## Computed formation energy, minimum optical phonon frequency and Young's modulus for crystals of space group Cm that contain carbon

Below are 11 crystals of space group Cm that contain carbon with their formation energy, minimum optical phonon frequency and Young's modulus. We computed them with SevenNet-l3i5, using SevenNet.

| crystal | formation energy (eV/atom) | min. optical phonon at Γ (cm⁻¹) | Young's modulus (GPa) |
|---|---|---|---|
| GePb2C | 0.940 | 33 | 37.7 |
| GeSn2C | 0.552 | 48 | 58.6 |
| Bi2TeC | 0.765 | 56 | 59.9 |
| Si4Ge3SnC2 | 0.181 | 70 | 88.2 |
| Si3GeC2 | 0.126 | 71 | 139.2 |
| Si5Ge2SnC4 | 0.279 | 76 | 139.2 |
| TiTa2NbC4 | -0.717 | 92 | 436.2 |
| TiTa2CN2 | -0.897 | 93 | 270.9 |
| TaNb2P2C | -0.638 | 106 | 252.6 |
| TaNb2CO2 | -1.101 | 122 | 256.8 |
| TaNb2CN2 | -0.783 | 141 | 401.1 |

The highest minimum optical phonon frequency is found for TaNb2CN2 (141 cm⁻¹), the lowest minimum optical phonon frequency for GePb2C (33 cm⁻¹). Crystals with a higher minimum optical phonon frequency mostly have a lower formation energy. Bi2TeC is an exception. Its minimum optical phonon frequency is higher than that of GeSn2C (56 cm⁻¹ against 48 cm⁻¹), but its formation energy is higher (0.765 eV/atom against 0.552 eV/atom). For the 5 crystals that contain tantalum, the minimum optical phonon frequency averages 111 cm⁻¹. The remaining crystals average 59 cm⁻¹.